Screening results: Poisson's ratio and band gap for crystals of space group P4/nmm

We ran PBEsol calculations in GPAW for 17 crystals of space group P4/nmm. The table gives the resulting Poisson's ratio and band gap for each of them.

```
crystal  Poisson's ratio  band gap (eV)
WSiAs             0.3024           0.00
CaClF             0.2861           5.51
KMgSb             0.2427           1.32
ZrSiS             0.2206           0.00
NaTiAs            0.3099           0.00
CsMgSb            0.2382           0.77
Li6SbAs           0.1823           0.89
PbClF             0.3364           3.28
CaLiSb            0.2088           0.74
ZrSeO             0.2700           0.42
BaHgAsF           0.3384           0.00
NbSiBi            0.2149           0.00
HfSiS             0.2214           0.00
RbMgSb            0.2442           1.09
NaCuS             0.2770           0.34
ZrSiTe            0.2046           0.00
KZnBi             0.2864           0.00
```

Among these crystals, BaHgAsF has the highest Poisson's ratio, at 0.3384, while Li6SbAs has the lowest Poisson's ratio, at 0.1823. We see no clear connection between the band gap and the Poisson's ratio across these crystals. Replacing one element by heavier members of its group gives KMgSb 0.2427, RbMgSb 0.2442, CsMgSb 0.2382, with the Poisson's ratio moving up and down rather than one way.